Calculations with PBE in GPAW give the work function, density of states near the Fermi level and net spin moment per atom of 7 films with (10-10) faces, collected in the table below. Before these calculations, the crystal structures had been relaxed with PBEsol.

```
crystal           crystal structure                     film  work function (eV)  DOS within 0.2 eV of the Fermi level (states/eV per atom)  net moment per atom (μB)
Cr3Te2Se(10-10)                   –  10 Å, Se at the surface                4.52                                                      0.595                       1.9
VSe(10-10)                NiAs type                   12.7 Å                4.52                                                      0.998                       1.0
CrTe(10-10)                       –  10 Å, Te at the surface                4.48                                                      0.574                       1.9
Al2Co3Cu3(10-10)               R-3m                    5.8 Å                4.18                                                      0.883                       0.4
CoCu(10-10)                   P-3m1                    4.3 Å                3.86                                                      0.830                       0.9
FeCo(10-10)                    R-3m                    3.6 Å                3.49                                                      1.073                       2.3
Ta2VN3(10-10)                     –    8 Å, V at the surface                3.21                                                      0.617                       0.2
```

Looking at density of states near the Fermi level alone, FeCo(10-10) leads with 1.073 states/eV per atom, and CrTe(10-10) trails with 0.574 states/eV per atom. Knowing the work function of a crystal here says little about its density of states near the Fermi level.

VSe(10-10) and CrTe(10-10) have nearly the same work function, 4.52 eV and 4.48 eV, but clearly different densities of states near the Fermi level: 0.998 states/eV per atom and 0.574 states/eV per atom. Split the table in two. The 3 crystals that contain cobalt average 0.929 states/eV per atom in density of states near the Fermi level, the remainder 0.696 states/eV per atom.